Results for point defects in crystals that contain cadmium: distance to the site's neighbours and change in volume per atom

For 14 point defects in crystals that contain cadmium, the distance to the site's neighbours and change in volume per atom given here were obtained from calculations with PET-OMAD-S+D3(BJ), performed in UPET.

| crystal | crystal structure | defect | mean distance to neighbours (Å) | change in volume (%) |
|---|---|---|---|---|
| Zn4Cd8Te4Se5S3 | P1 | 12.5% Au | 2.60 | −1.342 |
| MgCdTeS | Cm | 11.1% Al, −0.5% biaxial strain in the (11-20) plane | 2.51 | −0.400 |
| CdZnS2 | P-4m2 | 12.5% In | 2.47 | 0.605 |
| ZnCdSeS | R3m | 25% Br | 2.71 | 3.798 |
| Cd2TeSe | R3m | Sb-doped, cell of 28 atoms | 2.69 | −0.146 |
| ZnCdTe2 | P-4m2 | 12.5% Ag | 2.70 | −0.682 |
| ZnCd2HgSe3S | Pm | Sb-doped, cell of 32 atoms | 2.65 | 0.914 |
| CdHgS2 | Pna2_1 | Cu-doped, cell of 32 atoms | 2.25 | −2.613 |
| MgCdHg2Se4 | Pmm2 | Bi-doped, cell of 32 atoms | 2.76 | 1.279 |
| Sc2CdO4 | R3m | Zn-doped, cell of 28 atoms | 2.00 | −2.668 |
| Zn3Cd2Se4S | R3m | Ga-doped, cell of 40 atoms | 2.34 | −0.883 |
| MgZnCdTe3 | P6_3mc | Cl-doped, cell of 36 atoms | 2.75 | −0.361 |
| ZnCd3S4 | P-43m | 12.5% In | 2.46 | 0.935 |
| Mg2ZnCdO4 | Amm2 | Ga-doped, cell of 32 atoms | 1.87 | −1.855 |

A larger change in volume per atom is, for the most part, accompanied by a larger distance to the site's neighbours. One deviation concerns ZnCd3S4 with 12.5% In and ZnCdTe2 with 12.5% Ag. The change in volume per atom is larger for ZnCd3S4 with 12.5% In, at 0.935 % against −0.682 %, but the distance to the site's neighbours of ZnCd3S4 with 12.5% In, 2.46 Å, is smaller than that of ZnCdTe2 with 12.5% Ag, 2.70 Å. Among the crystals in the table, ZnCdSeS with 25% Br has the largest change in volume per atom, at 3.798 %, and Zn-doped Sc2CdO4 has the smallest change in volume per atom, at −2.668 %.